### Calculated longitudinal speed of sound and Poisson's ratio of crystals of space group Immm that contain oxygen

Table 1 lists the longitudinal speed of sound and Poisson's ratio of 12 crystals of space group Immm that contain oxygen. I calculated all values with rigid-ion Morse in LAMMPS. I note that such calculations cannot tell whether each of these crystals can actually be made, and some exist only as hypothetical structures.

```
crystal    longitudinal speed of sound (km/s)  Poisson's ratio
SrCa2O3                                 5.421           0.3542
TiSi2GeO8                               9.941           0.2961
SrZn2O3                                 5.786           0.2932
Zr2GeSnO8                               8.340           0.2920
SiSn3O8                                 7.688           0.2833
TiSiSn2O8                               8.337           0.2831
BaSr4O5                                 4.788           0.2712
Ti2SiGeO8                               9.778           0.2706
SiGe2SnO8                               8.668           0.2706
Ti2GeSnO8                               8.655           0.2631
Mg4ZnO5                                 8.515           0.2505
Mg2NiO3                                 8.331           0.2502
```

The Poisson's ratio ranges from 0.2502 for Mg2NiO3 to 0.3542 for SrCa2O3. Knowing the longitudinal speed of sound of a crystal here gives no clear indication of its Poisson's ratio. Splitting the table, the 3 crystals that contain strontium average 0.3062 in Poisson's ratio, while the others average 0.2733.